**Crystals of space group P-4m2 that contain germanium: density and volume per atom**

The table below lists the density and volume per atom of 11 crystals of space group P-4m2 that contain germanium, all calculated with PBEsol in the unnamed code.

```
crystal,density (g/cm³),volume per atom (Å³)
ZrGeO4,6.0,10.5
Zr2Hf4SiGeO16,7.1,12.2
ZrTiNi2Ge2,7.2,15.5
Hf2SiGeS2,8.7,16.5
Ti2PdPtGe2,8.8,17.1
Hf2SiGeSe2,9.5,17.9
Si3GeO8,2.2,18.0
Hf2SiGeTe2,9.4,21.1
Y2Pt2GeSn,9.3,22.6
Si3Ge4Sn,4.5,22.9
SiGe2Pb,6.1,25.9
```

The volume per atom does not follow the density in any obvious way in this set. Density is mean atomic mass over volume per atom. With u for the mass and Å³ for the volume, a factor of 1.6605 turns this into g/cm³. Look at Hf2SiGeS2 8.7 g/cm³, Hf2SiGeSe2 9.5 g/cm³, Hf2SiGeTe2 9.4 g/cm³, where just one element goes down the periodic table within its group. The density does not move in one direction along the series.